### Density, maximum zone-centre phonon frequency without LO shift and mean nearest-neighbour distance computed for crystals that contain silicon

For 6 crystals that contain silicon, the density, maximum zone-centre phonon frequency without LO shift and mean nearest-neighbour distance were calculated with r2SCAN in VASP 6.6.1 and are given in the table. Unlike the other values, the mean atomic mass is obtained from the formula alone.

```
crystal,structure,density (g/cm³),"max. phonon at Γ, no LO shift (cm⁻¹)",mean atomic mass (u),mean nearest-neighbour distance (Å)
Au3Si,Fm-3m,14.88,113,155,2.82
TiSi2,Cmcm,4.06,476,35,2.49
MnSi,CsCl type,6.51,372,42,2.40
Si7Pb,Amm2,3.79,493,50,2.39
Si7Sn,Amm2,3.01,495,39,2.38
SiC,P-3m1,3.13,928,20,1.82
```

Where the density is higher, the maximum zone-centre phonon frequency without LO shift is usually lower. SiC does not follow this tendency. Compared with Si7Sn, it has the higher density (3.13 g/cm³ against 3.01 g/cm³), but the higher maximum zone-centre phonon frequency without LO shift (928 cm⁻¹ against 495 cm⁻¹).